Below are the mean nearest-neighbour distance and surface energy of 8 films with (10-10) faces. They come from PET-OMat-S calculations in UPET.

| crystal | crystal structure | film | mean nearest-neighbour distance (Å) | surface energy (J/m²) |
|---|---|---|---|---|
| CuPt(10-10) | R-3m | 3.9 Å | 2.5644 | 1.8 |
| ZrTi2N3(10-10) | P-3m1 | 10.6 Å | 2.0565 | 2.4 |
| NbVC2(10-10) | R-3m | 3.6 Å | 2.0490 | 2.5 |
| PtTe2(10-10) | CdI2 type | 14.0 Å | 2.6831 | 0.6 |
| Fe3Re(10-10) | P6_3/mmc | 8.7 Å | 2.4657 | 3.1 |
| ZnNiTe2(10-10) | P-3m1 | 3.7 Å | 2.6299 | 0.3 |
| Al5GaN6(10-10) | P31m | 9.4 Å | 1.8580 | 2.2 |
| NiCu(10-10) | R-3m | 5.0 Å | 2.4314 | 2.1 |

Surface energy and mean nearest-neighbour distance mostly run in opposite directions. A higher surface energy usually comes with a smaller mean nearest-neighbour distance. Compare Fe3Re(10-10) with Al5GaN6(10-10). The surface energy of Fe3Re(10-10) is higher, at 3.1 J/m² against 2.2 J/m². But its mean nearest-neighbour distance is larger, at 2.4657 Å against 1.8580 Å. The mean nearest-neighbour distance ranges from 1.8580 Å for Al5GaN6(10-10) to 2.6831 Å for PtTe2(10-10).